Calculated values of density of states near the Fermi level and substitution energy are given for 7 point defects in crystals that contain scandium. All calculations were carried out in SIESTA at the PBEsol level.

```
crystal   crystal structure                      defect  DOS within 0.4 eV of the Fermi level (states/eV per atom)  substitution energy (eV)
Sc                      hcp  Li-doped, cell of 36 atoms                                                       1.68                      0.71
YSc2N3                P-3m1  Ti-doped, cell of 36 atoms                                                       0.07                     −0.32
ScCuSi                P-62m  Ti-doped, cell of 27 atoms                                                       0.28                      0.52
Sc3In            Cu3Au type  Zn-doped, cell of 32 atoms                                                       1.40                      0.82
ScNi2           cubic Laves  Hf-doped, cell of 24 atoms                                                       0.77                      0.02
Sc6FeSb2              P-62m  Sn-doped, cell of 27 atoms                                                       0.97                      0.67
ScTaN2             P6_3/mmc  Sb-doped, cell of 32 atoms                                                       0.05                      8.36
```

In this table, the density of states near the Fermi level does not follow the substitution energy in any clear way. The density of states near the Fermi level ranges from 0.05 states/eV per atom for Sb-doped ScTaN2 to 1.68 states/eV per atom for Li-doped Sc.

Neutral defects are considered, with energies referenced to the pure elements for the atoms exchanged.